Below, 12 crystals of space group Amm2 that contain nitrogen are listed together with their minimum direct gap, volume per atom and density, which were obtained from LDA calculations in CP2K 2026.2. The mean atomic mass is included for reference and follows from the formula rather than from the calculations.

```
crystal    minimum direct gap (eV)  volume per atom (Å³)  density (g/cm³)  mean atomic mass (u)
Al2B4P3N3                     1.23                13.277            2.419                 19.35
AlB5P3N3                      0.41                12.323            2.425                 18.00
B2PN                          1.16                12.027            2.299                 16.65
GaB5P2N4                      0.63                11.823            2.829                 20.15
InBN2                         0.65                11.265            5.662                 38.41
Al2GaB3N6                     2.09                11.040            3.010                 20.01
InB7N8                        0.66                 9.776            3.212                 18.91
AlB5N6                        2.93                 9.571            2.387                 13.76
GaInB2N4                      1.99                 9.068            6.001                 32.77
ScGaB2N4                      1.97                 8.774            4.550                 24.04
AlGaB2N4                      3.19                 8.042            4.500                 21.79
AlB3N4                        3.41                 6.833            3.507                 14.43
```

Of all entries, AlB3N4 has the largest minimum direct gap, at 3.41 eV, while AlB5P3N3 has the smallest, at 0.41 eV. Where the minimum direct gap is larger, the volume per atom is mostly smaller.

This tendency is not followed by Al2B4P3N3 and GaB5P2N4. Although Al2B4P3N3 has the larger minimum direct gap (1.23 eV, compared with 0.63 eV for GaB5P2N4), its volume per atom of 13.277 Å³ is larger than the 11.823 Å³ of GaB5P2N4. The mean minimum direct gap is 0.86 eV for the 4 crystals that contain phosphorus and 2.11 eV for all others.